For each of 7 films that contain iron, the table gives the net spin moment per atom and density of states near the Fermi level as calculated with BLYP in SIESTA 5.4.2. Crystal structures were relaxed beforehand with PBE.

```
crystal,crystal structure,film,net moment per atom (μB),DOS within 0.2 eV of the Fermi level (states/eV per atom)
FeCo2Ni2Mo(001),–,"12 Å, Mo at the surface",0.952,1.191
Fe2CoPd(110),P4/mmm,7.8 Å,1.965,0.885
Fe4Co(110),I4/m,13.5 Å,2.471,0.691
FeB(001),Pnma,8.0 Å,0.919,0.633
FeCo2Ni2Pd(001),–,"12 Å, Pd at the surface",1.306,1.046
FeNi3(111),Cu3Au type,8.2 Å,1.218,0.833
FeCo2Ni2Ru(001),–,"12 Å, Ru at the surface",1.370,1.285
```

Sorting by density of states near the Fermi level does not bring the values of net spin moment per atom into any recognizable order. The net spin moment per atom is largest for Fe4Co(110) and smallest for FeB(001), at 2.471 μB and 0.919 μB respectively.